### Crystals of two elements: density, maximum atomic spin moment and volume per atom

Calculations with BEEF-vdW in VASP gave density, maximum atomic spin moment and volume per atom for 12 crystals of two elements, as tabulated below.

```
crystal	structure	density (g/cm³)	max. spin moment of an atom (μB)	volume per atom (Å³)
VTe2	P6_3/mmc	6.19	1.1	27.37
CoPt3	Cu3Au type	17.93	2.0	14.92
MnIr	P4/mmm	15.26	2.6	13.45
Ni2Pt	CdI2 type	13.27	0.7	13.03
FeCo	CsCl type	8.22	2.8	11.60
VCo2	Immm	8.14	1.0	11.47
CoNi2	CdI2 type	8.85	1.7	11.03
CoNi	WC type	8.87	1.7	11.01
V2O3	R-3c	4.83	1.9	10.30
VO2	P4_2/mnm	4.56	1.1	10.08
VO2	rutile	4.56	1.1	10.08
CrN	rock salt	6.00	2.6	9.14
```

The data show no consistent pattern between density and maximum atomic spin moment. The 5 entries that contain vanadium have an average maximum atomic spin moment of 1.2 μB, compared with 2.0 μB for all other entries.